## Overview of the calculated mean nearest-neighbour distance, electron affinity and band gap of films that contain sulfur

The table lists the calculated mean nearest-neighbour distance, electron affinity and band gap of 7 films that contain sulfur. All values were obtained with PBEsol in GPAW.

| crystal | crystal structure | film | mean nearest-neighbour distance (Å) | electron affinity (eV) | band gap (eV) |
|---|---|---|---|---|---|
| Rb2S(010) | Pnma | 10.1 Å | 3.16 | 1.3 | 1.6 |
| Pb3SeS2(110) | I4/mmm | 9.0 Å | 2.88 | 3.6 | 0.8 |
| Pb2TeS(110) | P4/mmm | 6.3 Å | 2.83 | 3.6 | 0.8 |
| Sn2SeS(100) | Pmn2_1 | 6.2 Å | 2.56 | 4.3 | 0.6 |
| Ge2SnSe2S(11-20) | P3m1 | 5.9 Å | 2.48 | 4.2 | 0.4 |
| CdS(10-10) | wurtzite | 14.3 Å | 2.48 | 4.6 | 1.3 |
| AlInS3(11-20) | R3c | 9.4 Å | 2.34 | 4.8 | 1.4 |

Where the electron affinity is larger, the mean nearest-neighbour distance is mostly smaller. Counter to this tendency, the mean nearest-neighbour distance of Sn2SeS(100) (2.56 Å) is larger than that of Ge2SnSe2S(11-20) (2.48 Å), even though the electron affinity of Sn2SeS(100) is larger (4.3 eV vs 4.2 eV). With 4.8 eV, AlInS3(11-20) has the largest electron affinity of all crystals in the table, whereas the electron affinity of Rb2S(010) is smallest, at 1.3 eV.